We calculate the band gap and effective electron mass of 6 crystals of space group Pm that contain sulfur. We use LDA and run the calculations in GPAW. The table below shows the results. The geometries are those relaxed with PBE, not with the method used for the values.

| crystal | band gap (eV) | electron mass (mₑ) |
|---|---|---|
| Hf4Te3SO20 | 1.474 | 0.846 |
| Pb2TeS | 0.431 | 0.582 |
| Al4Te2SeS | 1.369 | 0.580 |
| Cd3Sn2PbS6 | 0.414 | 0.468 |
| BaZn4Pb7S12 | 1.219 | 0.283 |
| Ge2TeS | 0.375 | 0.256 |

Ge2TeS shows the smallest band gap, 0.375 eV. Hf4Te3SO20 shows the largest, 1.474 eV. As a rule, a larger band gap comes with a larger effective electron mass. The rule is a tendency, not a law. An exception is Al4Te2SeS against Pb2TeS: Al4Te2SeS has the larger band gap of the two (1.369 eV against 0.431 eV), yet its effective electron mass of 0.580 mₑ is smaller than that of Pb2TeS (0.582 mₑ).